**Crystals of space group I4/mmm: mean nearest-neighbour distance and density**

I calculated the mean nearest-neighbour distance and density of 12 crystals of space group I4/mmm with CHGNet 0.3.0, using the chgnet package, and the values are collected in the table below. The mean atomic mass I list is simply worked out from the formula of each crystal.

```
crystal,mean nearest-neighbour distance (Å),mean atomic mass (u),density (g/cm³)
V2O5,1.8063,25.98,2.71
LaNi2B2C,1.8989,48.32,6.81
Al2GaN3,2.0238,27.62,5.13
K2La2Ti3O10,2.0830,38.80,4.77
Nd2CoO4,2.1215,58.77,7.32
Ta2Nb2CN3,2.1878,75.22,11.22
La2NiO4,2.2273,57.22,6.55
SrCo2P2,2.4097,53.49,5.37
Ru,2.6487,101.07,11.84
CoNi2Sn6,2.6885,98.73,8.15
VAl3,2.6901,32.97,3.70
MnAu2,2.8071,149.63,14.52
```

MnAu2 comes out on top in density at 14.52 g/cm³, while V2O5 sits at the bottom with 2.71 g/cm³. Where the density is higher, the mean atomic mass is mostly higher as well. Compare LaNi2B2C with La2NiO4. The density of LaNi2B2C is 6.81 g/cm³, that of La2NiO4 6.55 g/cm³, but the mean atomic mass of LaNi2B2C, 48.32 u, is lower than that of La2NiO4, 57.22 u. I should explain why La2NiO4 is less dense than LaNi2B2C when its atoms are heavier. Its volume per atom is 14.51 Å³, compared with 11.78 Å³ for LaNi2B2C, and that outweighs the extra mass.